The table lists the density of states near the Fermi level, formation energy and volume per atom of 18 crystals of space group P-6m2 that contain lead, as calculated with PBEsol in VASP.

| crystal | DOS within 0.2 eV of the Fermi level (states/eV per atom) | formation energy (eV/atom) | volume per atom (Å³) |
|---|---|---|---|
| Y2Cd3Pb3 | 0.5 | -0.0880 | 27.5 |
| Ge3Pb | 0.2 | 0.1950 | 27.0 |
| Ag2Pb2TeC | 0.3 | 0.7773 | 23.2 |
| Zr3Hf2Pb | 0.8 | -0.0586 | 22.7 |
| LiSc4Pb | 1.5 | -0.0851 | 22.5 |
| Sc4CdPb | 1.4 | -0.3204 | 22.4 |
| Sc4HgPb | 1.4 | -0.4161 | 22.1 |
| Sc4ZnPb | 1.4 | -0.3015 | 21.5 |
| Zr4AlPb | 0.8 | -0.3161 | 21.1 |
| Cu3Pb | 0.4 | 0.3963 | 17.1 |
| BaNi4Si2Pb | 0.7 | -0.3267 | 16.9 |
| Pt4GePb | 0.6 | -0.0145 | 16.6 |
| HgOs4Pb | 1.2 | 1.2840 | 16.5 |
| Pd4GePb | 0.5 | -0.2683 | 16.1 |
| Na2SnPbO4 | 0.1 | -1.3789 | 15.9 |
| Fe4HgPb | 1.0 | 0.4944 | 14.8 |
| Mn3Fe3Pb2 | 0.8 | 0.3449 | 14.0 |
| SrIr2PbO6 | 0.5 | -1.2040 | 13.4 |

The density of states near the Fermi level is highest for LiSc4Pb and lowest for Na2SnPbO4, with values of 1.5 states/eV per atom and 0.1 states/eV per atom respectively. Within this set, the formation energy and the density of states near the Fermi level vary without a clear connection. The mean density of states near the Fermi level is 1.4 states/eV per atom for the 4 crystals that contain scandium and 0.6 states/eV per atom for all others. Values of density of states near the Fermi level of 1.4 states/eV per atom for Sc4CdPb and 0.8 states/eV per atom for Zr4AlPb are found, despite nearly equal values of formation energy of -0.3204 eV/atom and -0.3161 eV/atom.